### Computed distance to the site's neighbours, change in volume per atom and gap between filled and empty levels for a set of point defects in crystals that contain oxygen

This data set lists the distance to the site's neighbours, change in volume per atom and gap between filled and empty levels of 8 point defects in crystals that contain oxygen, all calculated with PBEsol in the unnamed code.

```
crystal   crystal structure                      defect  mean distance to neighbours (Å)  change in volume (%)  gap between filled and empty levels (eV)
LiNbO3                  R3c                    12.5% Cu                            2.403                 0.613                                      1.51
MgAl2O4              spinel                    12.5% Se                            2.353                11.482                                      2.17
InBiO3                  R3c  Tl-doped, cell of 40 atoms                            2.273                 0.960                                      2.48
LaY3O6                 P3m1  Lu-doped, cell of 40 atoms                            2.169                -0.317                                      4.01
ZnCdO2                 P3m1  In-doped, cell of 36 atoms                            2.100                 1.958                                      0.00
Nb2O5                  C2/c  Sc-doped, cell of 28 atoms                            2.087                 2.082                                      0.00
WO3                  P6/mmm                    16.7% Pt                            1.915                -0.371                                      0.00
MgAlInO4                R3m  Si-doped, cell of 28 atoms                            1.769                 1.125                                      0.00
```

The distances to the site's neighbours and gaps between filled and empty levels in the table broadly rise together, so that a crystal with a larger distance to the site's neighbours usually also has a larger gap between filled and empty levels. One departure from this trend is LiNbO3 with 12.5% Cu: its distance to the site's neighbours of 2.403 Å is larger than that of Lu-doped LaY3O6 (2.169 Å), yet its gap between filled and empty levels, 1.51 eV, is smaller than the 4.01 eV of Lu-doped LaY3O6.